**Crystals that contain boron compared by density of states near the Fermi level, density and formation energy**

Here we collect calculated values of the density of states near the Fermi level, density and formation energy for 12 crystals that contain boron. Every value comes from revTPSS calculations run in VASP.

```
crystal,structure,DOS within 0.2 eV of the Fermi level (states/eV per atom),density (g/cm³),formation energy (eV/atom)
WB,I4_1/amd,0.30,15.826,-0.461
MoB,I4_1/amd,0.33,8.649,-0.589
FeB,I4_1/amd,0.59,7.075,-0.433
CrB,I4_1/amd,0.51,6.399,-0.572
MgNi3B,Pm-3m,0.74,6.295,-0.209
BAs,rock salt,0.38,5.976,0.800
RuB4,Pnnm,0.24,5.913,-0.016
BAs,NiAs type,0.31,5.853,0.899
B2SbN,P3m1,0.25,5.492,0.797
CrB4,Pnnm,0.07,4.376,-0.332
ScB2,P6/mmm,0.30,3.707,-0.894
Sc2BC2,I4/mmm,0.37,3.509,-0.700
```

Across the table, the density of states near the Fermi level does not follow the formation energy in any clear way. The series CrB -0.572 eV/atom, MoB -0.589 eV/atom, WB -0.461 eV/atom replaces one element by the next one down its group, and the formation energy goes up at some steps and down at others. The formation energy ranges from -0.894 eV/atom for ScB2 up to 0.899 eV/atom for BAs (NiAs type).